**Change in volume per atom and distance to the site's neighbours of carbon-doped crystals**

The table below gives the change in volume per atom and distance to the site's neighbours of 20 carbon-doped crystals, calculated with PBEsol in the unnamed plane-wave code.

| crystal | crystal structure | defect | change in volume (%) | mean distance to neighbours (Å) |
|---|---|---|---|---|
| CsOs2O6 | Fd-3m | C-doped, cell of 36 atoms | 0.6 | 1.805 |
| MgZnSi2N4 | Pc | C-doped, cell of 32 atoms | 1.1 | 1.815 |
| Ta3B4 | Immm | C-doped, cell of 35 atoms | -0.5 | 1.824 |
| RuO2 | P4_2/mnm | C-doped, cell of 24 atoms | 1.1 | 1.889 |
| Ge3As4 | P31c | C-doped, cell of 28 atoms | -1.9 | 1.924 |
| Si | Cmcm | C-doped, cell of 36 atoms | -3.4 | 1.974 |
| Al4AsP3 | Amm2 | C-doped, cell of 48 atoms | -2.3 | 1.997 |
| Ga5InAs6 | Pm | C-doped, cell of 48 atoms | -2.6 | 2.034 |
| CuInS2 | I-42d | C-doped, cell of 32 atoms | -2.5 | 2.038 |
| NbO | Pm-3m | C-doped, cell of 24 atoms | 0.8 | 2.069 |
| Ge | P6_3/mmc | C-doped, cell of 48 atoms | -2.6 | 2.078 |
| Li5NCl2 | R-3m | C-doped, cell of 32 atoms | 2.1 | 2.127 |
| HfTi5N6 | C2/m | C-doped, cell of 24 atoms | 0.6 | 2.137 |
| GaIn3AsN3 | Cm | C-doped, +1% biaxial strain in the (11-20) plane, cell of 32 atoms | 0.0 | 2.146 |
| GaCuSe2 | I-42d | C-doped, cell of 32 atoms | -2.8 | 2.149 |
| Sc2AlN3 | P4/mmm | C-doped, cell of 48 atoms | 0.5 | 2.175 |
| InAs | zinc blende | C-doped, cell of 32 atoms | -3.5 | 2.209 |
| Sc6InN7 | C2/m | C-doped, cell of 28 atoms | 0.8 | 2.261 |
| AcN | wurtzite | C-doped, cell of 48 atoms | -0.1 | 2.593 |
| Bi2SeO2 | I4/mmm | C-doped, cell of 25 atoms | 3.3 | 3.609 |

In this table, the change in volume per atom and the distance to the site's neighbours show no clear relation to each other.